For 17 crystals that contain potassium, the effective electron mass and mean nearest-neighbour distance were calculated with PBE. The calculations were run in the unnamed code, and the results are collected in the table below.

\begin{tabular}{lrr}
\hline
crystal & electron mass (mₑ) & mean nearest-neighbour distance (Å) \\
\hline
K2NaAlAsP (Ima2) & 0.2 & 2.83 \\
K2TaSbO6 (P4/mmm) & 0.2 & 2.17 \\
CsKBa4As2Br4 (Imm2) & 0.3 & 3.36 \\
K2HN (R3m) & 0.3 & 1.81 \\
K2AlAgCl6 (Fm-3m) & 0.3 & 2.64 \\
Cs2Rb3KBr6 (Cmmm) & 0.3 & 3.63 \\
KTaO3 (cubic perovskite) & 0.4 & 2.18 \\
KScHf2O6 (C2/m) & 0.5 & 2.07 \\
KGaF4 (I-4m2) & 0.7 & 1.98 \\
KLiPdBr4 (Pmmm) & 0.7 & 2.70 \\
KAgPdBr4 (Pmmm) & 0.7 & 2.70 \\
K2BaSi4 (Ima2) & 0.8 & 2.81 \\
KLaZr2O6 (Pmm2) & 0.8 & 2.19 \\
K2MnPI (Ima2) & 1.2 & 2.92 \\
K4VSbO6 (P3) & 1.6 & 2.12 \\
K2TiAs2 (Ibam) & 1.8 & 2.85 \\
KLiNb2O6 (R3m) & 2.4 & 1.96 \\
\hline
\end{tabular}

The mean nearest-neighbour distance ranges from 1.81 Å for K2HN to 3.63 Å for Cs2Rb3KBr6. No clear trend connects the effective electron mass with the mean nearest-neighbour distance here. Such calculations do not establish that the crystals can be made. Some of them have been described only on paper.